For 10 films with (0001) faces, the density of states near the Fermi level, mean nearest-neighbour distance and work function were calculated at the PBEsol level in Quantum ESPRESSO 7.5. The results are tabulated below.

| crystal | crystal structure | film | DOS within 0.2 eV of the Fermi level (states/eV per atom) | mean nearest-neighbour distance (Å) | work function (eV) |
|---|---|---|---|---|---|
| CdPb(0001) | – | 12 Å, Cd at the surface | 0.4 | 3.3421 | 3.8 |
| YHf(0001) | – | 11 Å, Hf at the surface | 2.1 | 3.1554 | 4.0 |
| Zr(0001) | hcp | 10.2 Å | 1.5 | 3.0241 | 4.3 |
| Li(0001) | hcp | 20.0 Å | 0.5 | 2.9968 | 3.3 |
| Hf(0001) | hcp | 10.0 Å | 1.3 | 2.9596 | 4.4 |
| Au(0001) | P6_3/mmc | 4.8 Å | 0.3 | 2.8675 | 5.6 |
| Pd(0001) | hcp | 6.8 Å | 2.3 | 2.7248 | 5.5 |
| RhIr(0001) | – | 9 Å, Ir at the surface | 1.5 | 2.6490 | 5.7 |
| TaNb2Ru9(0001) | P-3m1 | 6.7 Å | 1.3 | 2.6488 | 4.8 |
| CoRh2Si2(0001) | – | 10 Å, Co at the surface | 0.8 | 2.3537 | 4.6 |

- As a rule, where the work function was larger, the mean nearest-neighbour distance was smaller.
- The trend did not hold for Au(0001) compared with CoRh2Si2(0001). Although Au(0001) had the larger work function (5.6 eV versus 4.6 eV), its mean nearest-neighbour distance (2.8675 Å) was larger than that of CoRh2Si2(0001) (2.3537 Å).
- Comparing YHf(0001) with Li(0001) gave one more exception. For YHf(0001), the work function was larger (4.0 eV as opposed to 3.3 eV), whereas the mean nearest-neighbour distance was larger (3.1554 Å as opposed to 2.9968 Å).
- Of all entries, CdPb(0001) had the largest mean nearest-neighbour distance (3.3421 Å) and CoRh2Si2(0001) the smallest (2.3537 Å).